# A look at change in volume per atom, distance to the site's neighbours and substitution energy in molybdenum-doped crystals that contain vanadium

For 13 molybdenum-doped crystals that contain vanadium, we calculated the change in volume per atom, distance to the site's neighbours and substitution energy. The calculations used PET-OMat-S and were carried out in UPET 0.3.1.

| crystal | crystal structure | defect | change in volume (%) | mean distance to neighbours (Å) | substitution energy (eV) |
|---|---|---|---|---|---|
| Zr2V3Fe | R-3m | Mo-doped, cell of 24 atoms | -1.75 | 2.99 | 0.304 |
| TaNbVN3 | R3 | Mo-doped, cell of 24 atoms | -0.70 | 2.17 | 1.378 |
| TaV4Cr | F-43m | Mo-doped, cell of 24 atoms | -0.66 | 2.91 | 0.391 |
| TaVC2 | I4_1/amd | Mo-doped, cell of 32 atoms | -0.52 | 2.18 | 1.246 |
| Hf2TiVSi4 | Pm | Mo-doped, cell of 32 atoms | 0.15 | 2.67 | 0.131 |
| Zr3VN4 | Pm-3m | Mo-doped, cell of 32 atoms | 0.18 | 2.30 | 1.259 |
| V | bcc | Mo-doped, cell of 32 atoms | 0.54 | 2.60 | -0.281 |
| Ti3V2Si3 | P6_3/mcm | Mo-doped, cell of 32 atoms | 0.62 | 2.58 | 0.273 |
| V7Co | Im-3m | Mo-doped, cell of 32 atoms | 0.62 | 2.58 | -0.126 |
| V2AlC | P6_3/mmc | Mo-doped, cell of 32 atoms | 0.79 | 2.08 | 0.599 |
| Ta2VB6 | R-3m | Mo-doped, cell of 36 atoms | 0.80 | 2.43 | 1.293 |
| VRu | CsCl type | Mo-doped, cell of 32 atoms | 0.80 | 2.74 | 0.776 |
| V5Si3 | P6_3/mcm | Mo-doped, cell of 32 atoms | 0.84 | 2.52 | 0.666 |

At the top of the change in volume per atom scale sits Mo-doped V5Si3, with 0.84 %. At the bottom sits Mo-doped Zr2V3Fe, with -1.75 %. The distance to the site's neighbours and the change in volume per atom do not follow each other in any obvious way.

These are neutral defects. The energies take the pure elements as the source and sink of atoms.